Table of density, formation energy and minimum direct gap for crystals of space group P-3m1

The density, formation energy and minimum direct gap in this table rest on calculations with r2SCAN in the unnamed code and cover 16 crystals of space group P-3m1.

| crystal | density (g/cm³) | formation energy (eV/atom) | minimum direct gap (eV) |
|---|---|---|---|
| MgZn2P2 | 4.174 | −0.48 | 1.722 |
| InAlN2 | 5.617 | −0.58 | 1.891 |
| SrMg2As2 | 3.796 | −1.17 | 2.223 |
| Li2AuCl3 | 4.762 | −1.32 | 2.299 |
| Sc5AlN6 | 4.280 | −2.03 | 1.595 |
| WMo2O9 | 5.276 | −2.06 | 0.599 |
| Zr2GeO6 | 6.256 | −2.78 | 2.774 |
| Sr3ZrSn2O9 | 5.957 | −2.83 | 4.198 |
| Ba2Ti3PbO9 | 6.783 | −3.11 | 2.457 |
| MgHfAl2O6 | 5.582 | −3.17 | 2.773 |
| Ba3SrNb2O9 | 5.859 | −3.18 | 3.512 |
| Ba2SrTi3O9 | 5.766 | −3.42 | 2.371 |
| Ba3ZrTi2O9 | 6.137 | −3.47 | 2.713 |
| Hf2TiO6 | 8.999 | −3.48 | 2.348 |
| Ba3HfTi2O9 | 6.901 | −3.49 | 2.725 |
| Sc2O3 | 4.168 | −3.75 | 4.442 |

- As a rule, the formation energy is lower where the minimum direct gap is larger, with some exceptions.
- Against the trend, the formation energy of Zr2GeO6 is higher than that of Hf2TiO6, −2.78 eV/atom against −3.48 eV/atom, although its minimum direct gap is larger, 2.774 eV against 2.348 eV.
- The minimum direct gap ranges from 0.599 eV for WMo2O9 to 4.442 eV for Sc2O3.
- The 11 crystals that contain oxygen have a mean minimum direct gap of 2.810 eV, the others a mean of 1.946 eV.